Transverse speed of sound and formation energy for crystals of three elements

For 9 crystals of three elements we ran SevenNet-l3i5+D3(BJ) calculations in SevenNet. The table shows the resulting transverse speed of sound and formation energy. The mean atomic mass column is not computed by the method. It is fixed by the formula of each crystal.

```
crystal,structure,transverse speed of sound (km/s),formation energy (eV/atom),mean atomic mass (u)
YGaO3,R32,3.321,-2.64,41.3
LuScO3,R3m,2.989,-3.63,53.6
AlInO3,R32,3.852,-2.29,38.0
ScInO3,Cm,2.704,-2.55,41.6
Na3SbTe4,I-43m,0.501,-0.56,87.6
ScIn3O6,R-3,3.151,-2.13,48.5
YAlO3,Imma,4.108,-3.40,32.8
NbRhSi,half-Heusler,2.482,-0.66,74.6
Sc3InO6,R3,3.867,-3.10,34.6
```

On the whole, a higher transverse speed of sound goes with a lower mean atomic mass in this table. Expect some exceptions. An example that breaks the pattern: LuScO3 (transverse speed of sound 2.989 km/s, mean atomic mass 53.6 u) and ScInO3 (transverse speed of sound 2.704 km/s, mean atomic mass 41.6 u). Although the transverse speed of sound of LuScO3 is higher, its mean atomic mass is higher. The highest transverse speed of sound in the table belongs to YAlO3 (4.108 km/s). The lowest transverse speed of sound belongs to Na3SbTe4 (0.501 km/s).